Using Quantum ESPRESSO with PBE, we calculated the ionisation energy and mean nearest-neighbour distance for 12 films with (11-20) faces that contain sulfur. The table shows what came out.

```
crystal            crystal structure    film  ionisation energy (eV)  mean nearest-neighbour distance (Å)
CdS(11-20)                  wurtzite   4.2 Å                     6.2                                2.481
MgZn4S5(11-20)                   R3m   7.8 Å                     6.2                                2.306
ScTlS2(11-20)               P6_3/mmc   3.8 Å                     5.8                                2.618
Ba2ScTaS6(11-20)                 R-3  14.1 Å                     5.9                                2.532
ZnS(11-20)                       R3m   7.7 Å                     6.2                                2.293
LaBiS3(11-20)                   P3m1   9.2 Å                     5.2                                2.662
Zn2SeS(11-20)                   P3m1   7.9 Å                     6.0                                2.335
Pb5SeS4(11-20)                  R-3m   6.4 Å                     4.3                                2.747
NaScTeS(11-20)                   R3m   6.0 Å                     4.6                                2.647
Ca2Zn2SeS3(11-20)               P3m1   4.2 Å                     5.6                                2.427
Y4CdAs4S(11-20)                  R3m   6.8 Å                     4.1                                2.684
ZnCd2SeS2(11-20)                P3m1   4.1 Å                     6.0                                2.404
```

Averaged over the 5 crystals that contain zinc, the ionisation energy is 6.0 eV. For the rest it is 5.2 eV. Crystals with a higher ionisation energy mostly have a smaller mean nearest-neighbour distance. The tendency does not hold everywhere. Compare CdS(11-20) and Zn2SeS(11-20): the ionisation energy is 6.2 eV for CdS(11-20) and 6.0 eV for Zn2SeS(11-20), while the mean nearest-neighbour distance is 2.481 Å for CdS(11-20) and 2.335 Å for Zn2SeS(11-20), so the mean nearest-neighbour distance of CdS(11-20) is larger.